Below you will find 13 crystals of space group P-3m1 with their product of resistivity and mean free path, elastic constant C13 and elastic constant C12, all of them computed with r2SCAN in the unnamed code.

```
crystal   resistivity × mean free path (×10⁻¹⁶ Ω m²)  C13 (GPa)  C12 (GPa)
Ta2NbC3                                        7.564     203.65      168.6
AlCu2Ru                                        7.842      93.28      163.2
TaMo2                                          8.002     201.57      173.7
TaNb2C3                                        8.147     195.52      163.8
In2CuAu                                        8.584      70.19       80.0
ZrHf2CN2                                       8.915     154.76      134.2
PdPtSn2                                        9.989      92.26      120.8
AlCu2Ag                                       10.157      84.11      104.6
AgAuSn2                                       11.176      47.41       70.2
Hf2TaC3                                       14.022     139.74      129.7
Hf2TiC2N                                      15.582     119.66      127.0
TaNbN2                                        16.540     167.94      229.6
KTiS2                                         17.430      32.62       34.9
```

TaNbN2 has the highest elastic constant C12 in the table, 229.6 GPa, and KTiS2 the lowest, 34.9 GPa. Crystals with a higher elastic constant C13 mostly have a higher elastic constant C12 as well. Compare Ta2NbC3 and TaNbN2: the elastic constant C13 is higher for Ta2NbC3 (203.65 GPa, against 167.94 GPa), but the elastic constant C12 is lower (168.6 GPa, against 229.6 GPa). A further case is Hf2TaC3 compared with AlCu2Ru. Their elastic constant C13 values are 139.74 GPa and 93.28 GPa, so the higher elastic constant C13 belongs to Hf2TaC3, while their elastic constant C12 values are 129.7 GPa and 163.2 GPa, which means the elastic constant C12 of Hf2TaC3 is lower. Taking the 3 crystals that contain niobium on their own, their elastic constant C12 averages 187.3 GPa, against 113.8 GPa for the rest.